Results for crystals of space group Pmm2, mean nearest-neighbour distance and formation energy

Below are the mean nearest-neighbour distance and formation energy for 15 crystals of space group Pmm2, calculated with PET-OMat-S as implemented in UPET.

| crystal | mean nearest-neighbour distance (Å) | formation energy (eV/atom) |
|---|---|---|
| Fe3Co4Ni5 | 2.481 | -0.05 |
| Fe3Ni5 | 2.481 | -0.03 |
| Be3BiSb | 2.507 | 0.42 |
| In3Cu2Au2Sn | 2.735 | -0.09 |
| RhIr | 2.705 | -0.03 |
| RuMoSiGe | 2.573 | -0.18 |
| TiAl2GaSb2As2 | 2.589 | -0.17 |
| SiSn | 2.583 | 0.16 |
| In2Co3Pd3Sn2 | 2.583 | -0.10 |
| NiPdSi2 | 2.384 | -0.43 |
| Mn2Co3Pt3 | 2.531 | -0.14 |
| CoCu2RhIr2 | 2.578 | 0.11 |
| Na4Mn4As3P | 2.571 | -0.36 |
| NiPdS2 | 2.232 | -0.36 |
| Co6CuPd | 2.465 | 0.05 |

- Sorting by mean nearest-neighbour distance tells little about the formation energy here, as the two do not appear to be related.
- The formation energy spans from -0.43 eV/atom for NiPdSi2 up to 0.42 eV/atom for Be3BiSb.
- Despite a very similar mean nearest-neighbour distance, 2.583 Å and 2.571 Å, the formation energy of SiSn (0.16 eV/atom) is clearly different from that of Na4Mn4As3P (-0.36 eV/atom).